### The lattice parameter a and lattice parameter b of some crystals of space group I2_12_12_1 that contain phosphorus

Below are 15 crystals of space group I2_12_12_1 that contain phosphorus. Their lattice parameter a and lattice parameter b come from calculations with PBE in VASP 6.6.1.

```
crystal         a (Å)  b (Å)
GaBP2          5.0126  5.122
GaBSbP         5.2976  5.339
Al4AsP3        5.5612  5.562
ZnSiAsP        5.5184  5.565
AlGa3As2P2     5.6208  5.622
ZnGeAsP        5.5955  5.643
GaCuPCl        5.6492  5.789
ZnSnAsP        5.7996  5.830
AlInAsP        5.8369  5.842
Zn3Sn2PbAs2P4  5.8408  5.844
AlGaSbP        5.8501  5.850
ZnPbAsP        5.8884  5.919
Zn3Sn2PbAs5P   5.9671  5.968
In4AsP3        6.0160  6.018
CdSnAsP        6.0584  6.125
```

Crystals with a larger lattice parameter b mostly have a larger lattice parameter a as well. This is a trend, not a strict rule. ZnSiAsP and Al4AsP3 go against this trend. The lattice parameter b of ZnSiAsP is larger (5.565 Å against 5.562 Å). But its lattice parameter a is smaller (5.5184 Å against 5.5612 Å). The mean lattice parameter b is 5.813 Å for the 11 crystals that contain arsenic. It is 5.525 Å for the other crystals. In the table, the lattice parameter b ranges from 5.122 Å for GaBP2 to 6.125 Å for CdSnAsP. So CdSnAsP has the largest lattice parameter b and GaBP2 the smallest lattice parameter b. We can follow one element down its group: ZnSiAsP 5.565 Å, ZnGeAsP 5.643 Å, ZnSnAsP 5.830 Å, ZnPbAsP 5.919 Å. The lattice parameter b grows from each crystal to the next.